This entry covers 7 films that contain germanium. Their electron affinity, ionisation energy and minimum direct gap were calculated with PBEsol+D3(BJ), using VASP. All calculations start from structures that had been relaxed with PBEsol.

```
crystal,crystal structure,film,electron affinity (eV),ionisation energy (eV),minimum direct gap (eV)
Si2GeN4(100),P2_1/m,13.5 Å,5.7,6.9,1.8
GeS2(110),I-42d,9.8 Å,4.6,6.6,2.0
SiGe2Pb(11-20),R3m,4.2 Å,4.4,4.7,0.6
Ge2Sn(10-11),P-3m1,"3.4 Å, H-capped",4.1,4.8,0.7
MgGeN2(100),Pna2_1,13.7 Å,3.4,4.9,1.5
GeSn(11-20),P3m1,"4.3 Å, H-capped",3.4,4.9,1.8
SiGe3Sn2(010),Cm,"4.2 Å, H-capped",3.2,4.9,1.9
```

Where the minimum direct gap is larger, the ionisation energy is mostly higher too. Compare SiGe3Sn2(010) with Si2GeN4(100). The minimum direct gap of SiGe3Sn2(010) is larger, at 1.9 eV versus 1.8 eV. Its ionisation energy, at 4.9 eV versus 6.9 eV, is lower all the same. The minimum direct gap ranges from 0.6 eV for SiGe2Pb(11-20) to 2.0 eV for GeS2(110).